**Overview of ionisation energy, electron affinity and band gap for films that contain phosphorus**

Here we collect 16 films that contain phosphorus and their ionisation energy, electron affinity and band gap. Every value was calculated with PBE, using GPAW. These calculations start from structures that had already been relaxed with r2SCAN.

```
crystal	crystal structure	film	ionisation energy (eV)	electron affinity (eV)	band gap (eV)
Ba2PCl(11-20)	R-3m	4.6 Å	2.989	1.69	1.3
Mg2PCl(11-20)	P-6m2	6.7 Å	4.848	3.25	1.6
Cd2PI(11-20)	P3m1	4.3 Å	5.543	3.25	2.3
AlInP2(100)	Pmn2_1	4.0 Å	5.643	3.51	2.1
Al3AsPN(11-20)	P3m1	3.7 Å	5.348	3.70	1.7
InP(11-20)	wurtzite	8.4 Å	5.320	3.75	1.6
AlGaIn2P4(010)	Cm	8.1 Å	5.342	3.91	1.4
AlGa3P2N2(010)	Cm	8.8 Å	5.329	3.92	1.4
Ga3Sb2P(010)	Imm2	12.5 Å	4.374	4.04	0.3
In3AsPN(010)	Cm	8.1 Å	4.988	4.13	0.9
In2SbP(11-20)	P3m1	6.7 Å	4.906	4.16	0.7
GaP(110)	zinc blende	13.6 Å	5.273	4.23	1.0
In3SbP2(010)	Imm2	19.3 Å	4.580	4.25	0.3
Al2SbP(110)	–	9 Å, P at the surface	5.068	4.30	0.8
ZnSiP2(110)	I-42d	3.8 Å	5.827	4.32	1.5
AlInSbP(11-20)	R3m	6.4 Å	5.097	4.63	0.5
```

For Mg2PCl(11-20) and In2SbP(11-20) the ionisation energy is nearly the same (4.848 eV vs. 4.906 eV), but the band gap differs noticeably (1.6 eV vs. 0.7 eV). On the whole, the ionisation energy and the band gap go up together: a higher ionisation energy tends to come with a larger band gap.

GaP(110) and Mg2PCl(11-20) go the other way. Although the ionisation energy of GaP(110) (5.273 eV) is higher than that of Mg2PCl(11-20) (4.848 eV), the band gap of GaP(110) (1.0 eV) is smaller than that of Mg2PCl(11-20) (1.6 eV). The 5 crystals that contain antimony have a mean band gap of 0.5 eV, the others one of 1.5 eV.